### Crystals of space group I4/mmm: density and volume per atom

For 17 crystals of space group I4/mmm, we collect here the density and volume per atom as obtained from GFN1-xTB calculations carried out in tblite.

```
crystal   density (g/cm³)  volume per atom (Å³)
ZrTi4N5              6.25                   9.4
TaW6                18.16                  16.8
Ti3CN2               5.40                   9.4
TiPd7               10.67                  15.4
Ti5C2N3              5.36                   9.5
LiPt8               18.54                  15.6
Ag5I4F               6.31                  28.1
Ag5Br4F              5.93                  24.6
ZrV4N5               6.93                   8.7
Nb2Se5               3.69                  37.3
TaNb6                9.34                  18.7
CdPb4Se5             8.55                  25.9
Nb7V                 8.24                  17.7
Rh                  11.75                  14.5
Nb2S5                2.52                  32.5
Ir                  20.54                  15.5
NbW6                16.85                  16.8
```

The volume per atom does not follow the density in any recognizable way across these crystals. For any crystal, dividing the mean atomic mass in u by the volume per atom in Å³ gives the density, which becomes g/cm³ after multiplication by 1.6605.